## Crystals of space group P-4m2 that contain platinum and their formation energy, lattice parameter c and volume per atom

The formation energy, lattice parameter c and volume per atom shown here for 8 crystals of space group P-4m2 that contain platinum were obtained by calculation, with LDA as the method and VASP 6.6.1 as the program.

| crystal | formation energy (eV/atom) | c (Å) | volume per atom (Å³) |
|---|---|---|---|
| La2Pd3Pt3 | −0.818 | 8.2317 | 17.64 |
| FeNi3Pt4 | −0.081 | 7.5190 | 12.75 |
| MnCoNi3Pt3 | −0.077 | 7.3663 | 12.25 |
| FePd3Pt4 | −0.075 | 7.6600 | 14.19 |
| FeCoNi3Pt3 | −0.065 | 7.3390 | 12.15 |
| Co3Ni3Pt2 | −0.045 | 7.1247 | 11.35 |
| Cu3PtAs2 | −0.042 | 5.8471 | 14.25 |
| CoNi3PdPt3 | −0.032 | 7.3539 | 12.51 |

As a rule, though not a strict one, the crystals with a higher formation energy are those with a smaller lattice parameter c. CoNi3PdPt3 does not fit this tendency: its formation energy is higher than that of Co3Ni3Pt2 (−0.032 eV/atom against −0.045 eV/atom), yet its lattice parameter c is larger (7.3539 Å against 7.1247 Å). Averaged over the 5 crystals that contain nickel, the formation energy comes to −0.060 eV/atom. For the remaining crystals the mean is −0.312 eV/atom.